We calculated the lattice parameters a of 13 crystals of space group R3 that contain oxygen. The method was SevenNet-0+D3(BJ), and the program was SevenNet 0.13.0. The results are in the table. The mean atomic mass was not a result of the calculations. It followed from the formula.

```
crystal     a (Å)  mean atomic mass (u)
KLiBi2O6    5.734                 56.00
LuIn3O6     5.565                 61.54
ZnCdP2O6    5.484                 33.57
AlIn3O6     5.369                 46.74
MgCdGeSnO6  5.280                 42.40
TiZn2SnO6   5.231                 39.33
Sc3AlO6     5.203                 25.78
AlGaIn2O6   5.201                 42.23
MgTi2GeO6   5.187                 28.87
ScAlGaInO6  5.186                 35.25
Al2GaInO6   5.033                 33.45
MgZnGe2O6   4.998                 33.09
ScAl2GaO6   4.983                 26.46
```

We saw a tendency in the table. Where the lattice parameter a was larger, the mean atomic mass was mostly higher too. The tendency failed for Sc3AlO6 and Al2GaInO6. Sc3AlO6 had a larger lattice parameter a (5.203 Å against 5.033 Å). But its mean atomic mass of 25.78 u was lower than the 33.45 u of Al2GaInO6. Sc3AlO6 and AlGaIn2O6 had nearly the same lattice parameter a, 5.203 Å and 5.201 Å. Their mean atomic mass differed clearly: 25.78 u against 42.23 u. KLiBi2O6 had the largest lattice parameter a in the table, 5.734 Å. ScAl2GaO6 had the smallest, 4.983 Å.